SIESTA was used to compute the lattice parameter a, maximum atomic spin moment and density of 7 crystals of space group Pmmm with PW91. The table collects the results. The mean atomic mass is simply worked out from the chemical formula, not from the calculations.

| crystal | a (Å) | max. spin moment of an atom (μB) | density (g/cm³) | mean atomic mass (u) |
|---|---|---|---|---|
| Ti2VWO8 | 2.9302 | 1.30 | 5.9 | 38.2 |
| V3WO8 | 2.8685 | 1.57 | 6.2 | 38.7 |
| Co2NiIr | 2.5878 | 1.62 | 12.8 | 92.2 |
| FeCoNiPt | 3.6468 | 2.93 | 12.2 | 92.1 |
| MnFeNi2 | 2.5490 | 3.31 | 8.2 | 57.0 |
| MnFePt2 | 2.8124 | 3.83 | 14.4 | 125.2 |
| MnNiPdPt | 3.7106 | 3.86 | 12.3 | 103.8 |

Crystals with a higher mean atomic mass mostly have a larger maximum atomic spin moment as well. The rule is not strict, though. The tendency does not hold for Co2NiIr and MnFeNi2. With 92.2 u against 57.0 u, Co2NiIr has the higher mean atomic mass, but with 1.62 μB against 3.31 μB, its maximum atomic spin moment is smaller. At the top for maximum atomic spin moment stands MnNiPdPt, with 3.86 μB. At the bottom stands Ti2VWO8, with 1.30 μB.